# Table of substitution energy, distance to the site's neighbours and density of states near the Fermi level for cadmium-doped crystals

For 6 cadmium-doped crystals, the substitution energy, distance to the site's neighbours and density of states near the Fermi level were calculated at the LDA level using CP2K. The results are collected in the following table.

| crystal | crystal structure | defect | substitution energy (eV) | mean distance to neighbours (Å) | DOS within 0.4 eV of the Fermi level (states/eV per atom) |
|---|---|---|---|---|---|
| GaTe | P6_3/mmc | Cd-doped, cell of 32 atoms | 0.680 | 2.6902 | 0.1 |
| GaInSbP | P3m1 | Cd-doped, cell of 36 atoms | 0.075 | 2.6389 | 0.2 |
| AlGaBiAs | R3m | Cd-doped, cell of 28 atoms | 0.589 | 2.7065 | 0.1 |
| GaIn2SeS3 | P3m1 | Cd-doped, cell of 28 atoms | -0.609 | 2.6676 | 0.3 |
| GeSb2Te4 | R-3m | Cd-doped, cell of 28 atoms | -0.287 | 2.9808 | 0.4 |
| LaMgNi4 | F-43m | Cd-doped, cell of 24 atoms | 0.073 | 2.9269 | 0.8 |

Crystals with a higher substitution energy tend to have a lower density of states near the Fermi level. Compare Cd-doped LaMgNi4 and Cd-doped GaIn2SeS3: the substitution energy is 0.073 eV for Cd-doped LaMgNi4 and -0.609 eV for Cd-doped GaIn2SeS3, so Cd-doped LaMgNi4 has the higher substitution energy. Its density of states near the Fermi level, however, is higher: 0.8 states/eV per atom against 0.3 states/eV per atom. At one end of the substitution energy range stands Cd-doped GaTe with 0.680 eV. At the other end stands Cd-doped GaIn2SeS3 with -0.609 eV. The defects are neutral, and their energies refer to atoms exchanged with the pure elements.